Calculated mean nearest-neighbour distance and work function for 12 films that contain palladium are tabulated here. Method: PBEsol, program: unnamed code.

```
crystal	crystal structure	film	mean nearest-neighbour distance (Å)	work function (eV)
NiPdSi4(11-20)	R-3m	5.9 Å	2.3488	5.04
PdPt2(110)	I4/mmm	7.8 Å	2.7102	5.55
Li3Ga2Pd(010)	–	9 Å, Pd at the surface	2.5315	4.34
Hf10Au2Pd3(100)	–	8 Å, Au at the surface	2.8139	3.64
Pd2PtP(010)	–	7 Å, Pt at the surface	2.2416	5.35
Cu3Pd(311)	Cu3Au type	4.4 Å	2.4526	4.82
Pd4Mo(10-11)	R-3m	7.1 Å	2.6576	4.92
ZnPdRuPb(110)	P4mm	6.8 Å	2.6178	4.45
Co2PdRuSi4(001)	–	9 Å, Pd at the surface	2.3386	4.64
AuPd(110)	–	10 Å, Au at the surface	2.7877	5.46
Ba2NiPdAs2(11-20)	–	9 Å, Ni at the surface	2.6098	3.18
Pd2Ir7Ru5Si14(110)	–	15 Å, Pd at the surface	2.4758	4.81
```

The mean nearest-neighbour distance and the work function show no clear relation in this table. ZnPdRuPb(110) (mean nearest-neighbour distance 2.6178 Å, work function 4.45 eV) and Ba2NiPdAs2(11-20) (mean nearest-neighbour distance 2.6098 Å, work function 3.18 eV) match in mean nearest-neighbour distance but not in work function. The work function spans 3.18 eV (Ba2NiPdAs2(11-20)) to 5.55 eV (PdPt2(110)).